Point defects in crystals that contain osmium compared by maximum shift of a host atom, outward shift of the neighbours and defect formation energy

For 6 point defects in crystals that contain osmium, we calculated the maximum shift of a host atom, outward shift of the neighbours and defect formation energy with PET-OMAD-S in UPET 0.3.1, and the results are listed in the table.

| crystal | crystal structure | defect | max. shift of a host atom (Å) | mean outward shift of neighbours (Å) | defect formation energy (eV) |
|---|---|---|---|---|---|
| ZrOs | CsCl type | Zr-on-Os antisite, cell of 32 atoms | 0.05 | 0.05 | 0.85 |
| Al13Os4 | C2/m | Os-on-Al antisite (site 5 of 7), cell of 34 atoms | 0.17 | -0.05 | 0.73 |
| OsB2 | Pmmn | Os vacancy, cell of 23 atoms | 0.09 | -0.06 | 2.40 |
| OsSe2 | Pa-3 | Se vacancy, cell of 23 atoms | 0.18 | 0.03 | 3.88 |
| CsOs2O6 | Fd-3m | Os vacancy, cell of 35 atoms | 0.20 | 0.07 | 3.60 |
| MgHfOs2C4 | P4mm | Hf-on-Mg antisite, cell of 32 atoms | 0.07 | -0.05 | -2.77 |

A larger maximum shift of a host atom usually goes with a higher defect formation energy in this table. This is a tendency, and it has exceptions. A counterexample is the Os-on-Al antisite in Al13Os4, which has a larger maximum shift of a host atom than the Zr-on-Os antisite in ZrOs (0.17 Å against 0.05 Å) and still a defect formation energy that is lower (0.73 eV against 0.85 eV). Of all the crystals listed, the Se vacancy in OsSe2 has the highest defect formation energy (3.88 eV) and the Hf-on-Mg antisite in MgHfOs2C4 the lowest (-2.77 eV). For the defects, two conventions apply: they are neutral, and their energies are for exchange of atoms with the pure elements.